Calculated substitution energy and change in volume per atom for point defects in crystals that contain tin

Below are calculated values of the substitution energy and change in volume per atom for 16 point defects in crystals that contain tin, obtained with PBEsol in VASP.

\begin{tabular}{lrrrr}
\hline
crystal & crystal structure & defect & substitution energy (eV) & change in volume (\%) \\
\hline
Si3Sn & R3m & As-doped, +3\% biaxial strain in the (0001) plane, cell of 28 atoms & 0.127 & -0.27 \\
Si4GeSn2C5 & Pm & Bi-doped, cell of 24 atoms & 0.824 & 1.88 \\
Zr10Sn7 & P-31m & In-doped, cell of 34 atoms & 0.929 & -0.06 \\
Rh2IrSn & I4/mmm & Ru-doped, cell of 32 atoms & 0.030 & -0.17 \\
MgSnO3 & R-3 & In-doped, cell of 40 atoms & 2.581 & 2.47 \\
Zr3Sn & Pm-3n & Y-doped, cell of 32 atoms & 0.269 & 0.97 \\
SnO2 & P4\_2/mnm & B-doped, cell of 24 atoms & 2.688 & -1.09 \\
Mg2SiSnN4 & I-4 & Ge-doped, cell of 32 atoms & -0.933 & -2.21 \\
Ba2ZrSnO6 & P4/mmm & Sr-doped, cell of 30 atoms & 0.255 & -0.63 \\
Si4SnC5 & P3m1 & In-doped, cell of 40 atoms & 0.702 & -0.22 \\
K2SnAs2S6 & P-3 & Cd-doped, cell of 33 atoms & 0.969 & -1.16 \\
Hf3SnO8 & Immm & Al-doped, cell of 24 atoms & 4.750 & -2.67 \\
Sc2SnPbO6 & R3 & Ti-doped, cell of 30 atoms & 1.494 & -0.75 \\
InAg6Sn & P4/mmm & Ge-doped, cell of 32 atoms & 0.613 & -0.54 \\
Si2GeSn & R3m & Bi-doped, cell of 28 atoms & 0.998 & 0.72 \\
Cs4Au7Sn2 & R-3m & Li-doped, cell of 26 atoms & -0.038 & 0.47 \\
\hline
\end{tabular}

Across this set, knowing the change in volume per atom of a crystal says little about its substitution energy. In-doped MgSnO3 stands out with the largest change in volume per atom, 2.47 %, whereas the smallest value, −2.67 %, is found for Al-doped Hf3SnO8.